We consider here 9 point defects in crystals that contain molybdenum, whose maximum shift of a host atom and outward shift of the neighbours were computed with PBE+D3(BJ) in GPAW 26.7.0 and are listed in the table that follows.

| crystal | crystal structure | defect | max. shift of a host atom (Å) | mean outward shift of neighbours (Å) |
|---|---|---|---|---|
| TaMoSe3S | P3m1 | Ta vacancy, cell of 23 atoms | 0.1 | −0.006 |
| W3MoSe8 | Pmm2 | Mo-on-W antisite (site 1 of 3), cell of 24 atoms | 0.0 | −0.003 |
| VMoSe2S2 | P-6m2 | Mo-on-V antisite, cell of 24 atoms | 0.0 | 0.041 |
| MoSe2 | P6_3/mmc | Se vacancy, cell of 23 atoms | 0.1 | −0.046 |
| MoS2 | P6_3/mmc | Mo vacancy, +2% biaxial strain in the (0001) plane, cell of 23 atoms | 0.0 | 0.014 |
| NbW2MoSe8 | Pmm2 | Se-on-W antisite (site 1 of 2), cell of 24 atoms | 0.2 | 0.104 |
| V2WMoS8 | Pmm2 | Mo-on-V antisite (site 2 of 2), cell of 24 atoms | 0.0 | 0.042 |
| TaMoS4 | P-6m2 | Ta-on-Mo antisite, cell of 24 atoms | 0.0 | 0.028 |
| WMo3S8 | Pmm2 | Mo vacancy (site 2 of 3), cell of 23 atoms | 0.0 | −0.017 |

Knowing the maximum shift of a host atom of a crystal in this set would tell one little about its outward shift of the neighbours. Of the crystals in the table, the Se-on-W antisite in NbW2MoSe8 has the largest outward shift of the neighbours, at 0.104 Å, and the Se vacancy in MoSe2 the smallest, at −0.046 Å.